**A survey of maximum atomic spin moment and maximum gap near the Fermi level in point defects in crystals that contain germanium**

The table below lists the calculated maximum atomic spin moment and maximum gap near the Fermi level of 10 point defects in crystals that contain germanium, obtained with HSE06 in VASP. The crystal structures had been relaxed beforehand with PBEsol.

| crystal | crystal structure | defect | max. spin moment of an atom (μB) | max. gap near the Fermi level (eV) |
|---|---|---|---|---|
| Si2GeN4 | Cc | Ge vacancy, cell of 27 atoms | 0.555 | 2.617 |
| MnGeO3 | R-3 | Bi-doped, cell of 40 atoms | 4.545 | 2.267 |
| SiGe3O8 | Immm | 11.1% B | 0.349 | 3.705 |
| Ge3Sn3N8 | Pm | Al-doped, cell of 28 atoms | 0.441 | 1.155 |
| HfGe5N8 | I-4 | N vacancy (next to 2 Ge and 1 Hf), cell of 27 atoms | 0.147 | 0.912 |
| Ge2SiN4 | P2_1/m | Ge vacancy (site 1 of 2), cell of 27 atoms | 0.787 | 1.969 |
| Mg2GeSnO6 | R3 | Ge vacancy, cell of 39 atoms | 0.626 | 2.148 |
| Si2Ge3SnN8 | R3m | Al-doped, cell of 28 atoms | 0.096 | 2.962 |
| Ge2SnN4 | Imma | C-doped, cell of 28 atoms | 0.308 | 0.767 |
| SiGe5N8 | Pm | Ge vacancy (site 5 of 5), cell of 27 atoms | 0.794 | 1.514 |

- The largest maximum gap near the Fermi level in the table belongs to SiGe3O8 with 11.1% B (3.705 eV), and the smallest to C-doped Ge2SnN4 (0.767 eV).
- Within this table, the maximum atomic spin moment and the maximum gap near the Fermi level show no clear relation to each other.
- The mean maximum gap near the Fermi level is 2.553 eV among the 5 crystals that contain silicon and 1.450 eV among the rest.